## Results for crystals that contain niobium: minimum direct gap, volume per atom and formation energy

For 11 crystals that contain niobium, the minimum direct gap, volume per atom and formation energy come from calculations with PBE in Quantum ESPRESSO. The table collects them. The mean atomic mass column is not computed. It is fixed by the chemical formula.

| crystal | minimum direct gap (eV) | volume per atom (Å³) | formation energy (eV/atom) | mean atomic mass (u) |
|---|---|---|---|---|
| YNbO4 (P2_1) | 3.1 | 12.27 | −3.0643 | 41.0 |
| YNbO4 (Imm2) | 4.0 | 22.23 | −3.0621 | 41.0 |
| Sr4Nb2O9 (P-3m1) | 3.1 | 15.72 | −2.8736 | 45.4 |
| Li2TaNbO6 (R-3) | 3.0 | 10.85 | −2.6293 | 38.4 |
| Ba4NbInO8 (C2/m) | 2.9 | 17.02 | −2.5932 | 63.2 |
| NaNbO3 (R-3) | 4.1 | 13.32 | −2.5271 | 32.8 |
| NaNbO3 (P4/mbm) | 1.9 | 12.24 | −2.5022 | 32.8 |
| NaLiNb2O6 (Cmmm) | 2.1 | 11.88 | −2.4845 | 31.2 |
| Ba2NbBiO6 (Fm-3m) | 2.3 | 16.31 | −2.4507 | 67.3 |
| CsNbO3 (Amm2) | 4.2 | 19.31 | −2.4194 | 54.8 |
| TaNbS5 (Pmn2_1) | 1.0 | 32.12 | −0.7173 | 62.0 |

As a tendency, the mean atomic mass is higher in crystals whose volume per atom is larger. Compare YNbO4 (Imm2) with Ba2NbBiO6. The volume per atom is 22.23 Å³ for YNbO4 (Imm2) and 16.31 Å³ for Ba2NbBiO6. The mean atomic mass is 41.0 u for YNbO4 (Imm2) and 67.3 u for Ba2NbBiO6, so it is lower for the crystal with the larger volume per atom. The largest volume per atom belongs to TaNbS5, at 32.12 Å³. The smallest belongs to Li2TaNbO6, at 10.85 Å³. The mean volume per atom is 12.48 Å³ for the 3 crystals that contain sodium, and 18.23 Å³ for the others.